The table lists density and volume per atom for 8 crystals of space group Cm, calculated with PBE in VASP. Mean atomic masses are taken from the formulas, not from the calculations. PBE usually gives volumes slightly larger than measured, and therefore densities slightly too low.

```
crystal	density (g/cm³)	mean atomic mass (u)	volume per atom (Å³)
Al2GaAs3	4.085	58.08	23.6
Ta3NbAl16	5.349	53.37	16.6
CdHg5Te6	7.095	156.75	36.7
TiSn	6.953	83.29	19.9
Si2C	2.914	22.73	12.9
Ho2O	9.981	115.29	19.2
BaTe	4.886	132.47	45.0
Ti7Si16	3.837	34.11	14.8
```

- Si2C has the lowest density in the table, at 2.914 g/cm³. The highest density, 9.981 g/cm³, is found for Ho2O.
- The table shows a tendency for the density to be higher in crystals whose mean atomic mass is higher.
- The tendency does not hold in every case. Compare BaTe and TiSn: the former has the higher mean atomic mass (132.47 u against 83.29 u), but its density is lower (4.886 g/cm³ against 6.953 g/cm³).
- For BaTe the volume per atom is 45.0 Å³, for TiSn it is 19.9 Å³. This difference outweighs the higher mean atomic mass of BaTe and makes BaTe the less dense crystal.